This table covers 15 crystals of three elements. For each it gives elastic constant C12, Debye temperature and volume per atom, as calculated with r2SCAN using VASP 6.6.1.

| crystal | structure | C12 (GPa) | elastic Debye temperature (K) | volume per atom (Å³) |
|---|---|---|---|---|
| CaTa2O6 | Fm-3m | 84.16 | 579 | 13.6 |
| GaInAs2 | R3m | 37.69 | 286 | 25.6 |
| TiNbAl2 | P4/mmm | 51.97 | 506 | 16.3 |
| YB2C2 | P4/mbm | 215.51 | 826 | 10.2 |
| SrCaTe2 | P4/mmm | 31.40 | 232 | 35.3 |
| HgCdSe2 | P-4m2 | 32.23 | 160 | 29.3 |
| Hf4CN3 | Pm-3m | 126.49 | 536 | 11.7 |
| Cd2HgS3 | P3m1 | 48.88 | 194 | 25.7 |
| SrMgSi | P4/nmm | 12.02 | 377 | 25.8 |
| HfNiSi | half-Heusler | 101.74 | 429 | 15.8 |
| CaMg2As2 | P-3m1 | 35.81 | 399 | 23.3 |
| MgHgS2 | P-4m2 | 37.73 | 218 | 24.2 |
| CaNb2O6 | Fm-3m | 80.69 | 677 | 13.9 |
| Mg2SeS | P3m1 | 45.50 | 307 | 24.3 |
| TiNbB4 | P6/mmm | 90.45 | 1041 | 8.9 |

The Debye temperature ranges from 160 K for HgCdSe2 to 1041 K for TiNbB4. A higher Debye temperature goes with a smaller volume per atom in most cases here. This does not hold for SrMgSi and MgHgS2. SrMgSi has the higher Debye temperature of the two, 377 K against 218 K. Its volume per atom of 25.8 Å³ is larger than the 24.2 Å³ of MgHgS2. The table can be split by whether the crystals contain niobium. The 3 that do have a mean Debye temperature of 741 K. The others have a mean of 379 K.